The following table gives the density and volume per atom for 7 crystals that contain antimony. These values come from rVV10 calculations carried out in Quantum ESPRESSO. The column of mean atomic mass is determined by the formula, not by the calculations.

| crystal | structure | mean atomic mass (u) | density (g/cm³) | volume per atom (Å³) |
|---|---|---|---|---|
| LaSb | rock salt | 130.3 | 6.08 | 35.594 |
| GaInSb2 | P3m1 | 107.0 | 5.29 | 33.581 |
| GaSb | wurtzite | 95.7 | 5.27 | 30.151 |
| Hg3Sb2S2Cl8 | C2/m | 79.5 | 4.88 | 27.085 |
| LiSbBr4 | R-3m | 74.7 | 4.48 | 27.713 |
| GeSb2S4 | R3m | 63.5 | 4.35 | 24.251 |
| AlBSb2 | P-6m2 | 70.3 | 3.91 | 29.861 |

Values of the volume per atom lie between 24.251 Å³, for GeSb2S4, and 35.594 Å³, for LaSb. The volume per atom mostly increases together with the mean atomic mass. The trend does not hold for Hg3Sb2S2Cl8 and AlBSb2. Although the mean atomic mass of Hg3Sb2S2Cl8 is higher (79.5 u compared with 70.3 u), its volume per atom is smaller, at 27.085 Å³ against 29.861 Å³.